Calculated density, electron mean free path at 300 K and electron–phonon coupling constant of crystals of two elements

Using PBEsol as implemented in the unnamed plane-wave code, we obtain the density, electron mean free path at 300 K and electron–phonon coupling constant of 12 crystals of two elements, shown in the table.

| crystal | density (g/cm³) | electron mean free path at 300 K (nm) | electron–phonon coupling λ |
|---|---|---|---|
| OsSi (CsCl type) | 14.35 | 41 | 0.17 |
| Mo2C (P-31m) | 9.23 | 3 | 0.85 |
| Ti2C (R-3m) | 4.64 | 6 | 0.32 |
| NbW2 (CdI2 type) | 15.76 | 23 | 0.20 |
| ReB2 (P6_3/mmc) | 12.79 | 18 | 0.22 |
| VN (P-62m) | 5.97 | 12 | 0.20 |
| AlRu7 (Fm-3m) | 11.35 | 3 | 0.84 |
| NbH2 (fluorite) | 6.84 | 8 | 0.39 |
| NbW3 (P4/mmm) | 16.66 | 25 | 0.21 |
| CuAg7 (Fm-3m) | 10.58 | 41 | 0.15 |
| InAu3 (I4/mmm) | 16.37 | 10 | 0.46 |
| Ti2C (Fd-3m) | 4.58 | 11 | 0.15 |

The electron–phonon coupling constant mostly decreases as the electron mean free path at 300 K increases: a longer electron mean free path at 300 K usually comes with a smaller electron–phonon coupling constant. Compared with Ti2C (Fd-3m), NbW3 has a longer electron mean free path at 300 K (25 nm against 11 nm) but a larger electron–phonon coupling constant (0.21 against 0.15), contrary to the trend.